# Computed elastic constant C33, elastic constant C11 and mean nearest-neighbour distance: crystals that contain gallium

The elastic constant C33, elastic constant C11 and mean nearest-neighbour distance shown here for 12 crystals that contain gallium are calculated values. UPET 0.3.1 was used, with PET-OMat-S+D3(BJ) as the method.

| crystal | C33 (GPa) | C11 (GPa) | mean nearest-neighbour distance (Å) |
|---|---|---|---|
| AlGa2In3Sb6 (P3m1) | 89 | 72.1 | 2.718 |
| GaIn2Sb3 (I-4m2) | 60 | 76.2 | 2.754 |
| GaIn3S4 (P3m1) | 35 | 77.2 | 2.492 |
| Ga5InBi3As3 (P3m1) | 96 | 80.6 | 2.586 |
| Al3GaIn4Se6S2 (P3m1) | 43 | 81.7 | 2.531 |
| GaInSe3 (R3m) | 50 | 88.4 | 2.518 |
| GaIn2As3 (I-4m2) | 81 | 99.5 | 2.565 |
| Ga2InAs3 (P3m1) | 123 | 105.0 | 2.488 |
| GaIn2N3 (I-4m2) | 192 | 246.9 | 2.073 |
| Ti2GaNi2P (R3m) | 282 | 264.9 | 2.357 |
| GaAlN2 (P3m1) | 381 | 366.9 | 1.910 |
| ScAlGaN3 (P3m1) | 488 | 457.0 | 2.105 |

- Of all crystals in the table, GaAlN2 has the smallest mean nearest-neighbour distance (1.910 Å) and GaIn2Sb3 the largest (2.754 Å).
- Crystals with a higher elastic constant C11 tend to have a smaller mean nearest-neighbour distance.
- An exception is found for GaIn2As3 and GaIn3S4: the elastic constant C11 of GaIn2As3 is higher (99.5 GPa against 77.2 GPa), yet its mean nearest-neighbour distance is larger (2.565 Å against 2.492 Å).